The table lists the density of states near the Fermi level and surface energy of 13 films with (110) faces that contain tin, calculated with PBE in VASP.

| crystal | crystal structure | film | DOS within 0.2 eV of the Fermi level (states/eV per atom) | surface energy (J/m²) |
|---|---|---|---|---|
| LuAuSn(110) | half-Heusler | 9.4 Å | 0.466 | 1.2 |
| GaCo2Sn(110) | P4/mmm | 8.6 Å | 0.750 | 0.8 |
| NiCuAgSn(110) | F-43m | 8.9 Å | 0.458 | 0.7 |
| LaAu2Sn(110) | Heusler | 7.7 Å | 0.523 | 0.7 |
| CuSnAs2(110) | I-42d | 6.2 Å | 0.331 | 0.5 |
| IrSn4(110) | Ccce | 5.6 Å | 0.560 | 0.5 |
| Sn(110) | I4_1/amd | 10.5 Å | 0.551 | 0.5 |
| CuSn4(110) | Ccce | 11.3 Å | 0.465 | 0.4 |
| InSn(110) | P4/mmm | 9.4 Å | 0.596 | 0.4 |
| In2AgSn(110) | P4/mmm | 9.4 Å | 0.565 | 0.4 |
| InAuSn(110) | I4mm | 7.0 Å | 0.440 | 0.3 |
| Si2GeSn(110) | P4/mmm | 10.9 Å | 0.422 | 0.3 |
| TiSnTe4(110) | Imma | 11.4 Å | 0.484 | 0.1 |

The density of states near the Fermi level ranges from 0.331 states/eV per atom for CuSnAs2(110) to 0.750 states/eV per atom for GaCo2Sn(110). The density of states near the Fermi level does not follow the surface energy in any clear way here. The mean density of states near the Fermi level is 0.418 states/eV per atom among the 3 crystals that contain copper and 0.536 states/eV per atom among the rest.